Calculations with HSE06 in VASP 6.6.1 were carried out for 7 films with (110) faces that contain tellurium, and the resulting electron affinity and minimum direct gap are collected in the table. Structural relaxation was done separately with PBEsol, and the relaxed structures were used as input.

\begin{tabular}{lrrrr}
\hline
crystal & crystal structure & film & electron affinity (eV) & minimum direct gap (eV) \\
\hline
LiTeH(110) & Pmc2\_1 & 11.2 Å & 2.270 & 3.3 \\
SrTe(110) & – & 9 Å, Sr at the surface & 2.247 & 2.6 \\
CdTe(110) & zinc blende & 11.6 Å & 3.570 & 2.1 \\
InCuTe2(110) & I-42d & 4.4 Å & 3.613 & 1.8 \\
BaTe(110) & rock salt & 7.4 Å & 2.416 & 1.6 \\
InTe(110) & C2/m & 16.6 Å & 4.902 & 0.9 \\
PbTe(110) & rock salt & 11.5 Å & 4.178 & 0.7 \\
\hline
\end{tabular}

In terms of minimum direct gap, LiTeH(110) comes out on top with 3.3 eV, and PbTe(110) at the bottom with 0.7 eV. Where a crystal has a larger electron affinity than another, its minimum direct gap is in most cases smaller. An exception is found for LiTeH(110) and SrTe(110): LiTeH(110) has the larger electron affinity of the two (2.270 eV against 2.247 eV), yet its minimum direct gap is larger (3.3 eV against 2.6 eV).